**Calculated lattice parameter a, density and lattice parameter b for crystals of space group I2_12_12_1 that contain phosphorus**

Here 8 crystals of space group I2_12_12_1 that contain phosphorus appear with their lattice parameter a, density and lattice parameter b, each computed with PBEsol using Quantum ESPRESSO.

| crystal | a (Å) | density (g/cm³) | b (Å) |
|---|---|---|---|
| AlBPN | 4.06 | 3.1 | 4.7086 |
| ZnGeAsP | 5.51 | 4.8 | 5.5545 |
| InCuPCl | 5.68 | 4.5 | 5.9425 |
| CdSiAsP | 5.72 | 4.6 | 5.8048 |
| MgSiAsP | 5.79 | 3.0 | 5.8754 |
| Ga3CuAsPTe2 | 5.74 | 5.5 | 5.7443 |
| GaInAsP | 5.75 | 5.0 | 5.7488 |
| GaCuPCl | 5.51 | 4.1 | 5.6304 |

The density peaks at 5.5 g/cm³ for Ga3CuAsPTe2 and bottoms out at 3.0 g/cm³ for MgSiAsP. The density and the lattice parameter a show no clear relation in this table.